## Calculated energy above the bulk and mean nearest-neighbour distance for single layers

I ran SevenNet-l3i5+D3(BJ) calculations in SevenNet 0.13.0 for 8 single layers. The table gives their energy above the bulk and mean nearest-neighbour distance.

```
crystal,energy above the bulk (J/m²),mean nearest-neighbour distance (Å)
Bi2Te2S,0.435,2.97
ZrHfS4,0.384,2.55
SbAsP2,0.677,2.42
SiGe2P3,0.485,2.31
HfS2,0.384,2.54
PtO2,0.654,2.05
Sb6Te6Se2S,0.455,2.91
GeAs,0.503,2.45
```

With 2.42 Å and 2.45 Å, SbAsP2 and GeAs are close in mean nearest-neighbour distance. In energy above the bulk they are not, at 0.677 J/m² against 0.503 J/m². Crystals with a larger mean nearest-neighbour distance mostly have a lower energy above the bulk. It is a tendency, not a strict rule. Sb6Te6Se2S is one case that doesn't fit. Its mean nearest-neighbour distance of 2.91 Å is larger than the 2.54 Å of HfS2. Its energy above the bulk of 0.455 J/m² is higher than the 0.384 J/m² of HfS2. The 4 crystals that contain sulfur have a mean energy above the bulk of 0.414 J/m². The others average 0.580 J/m².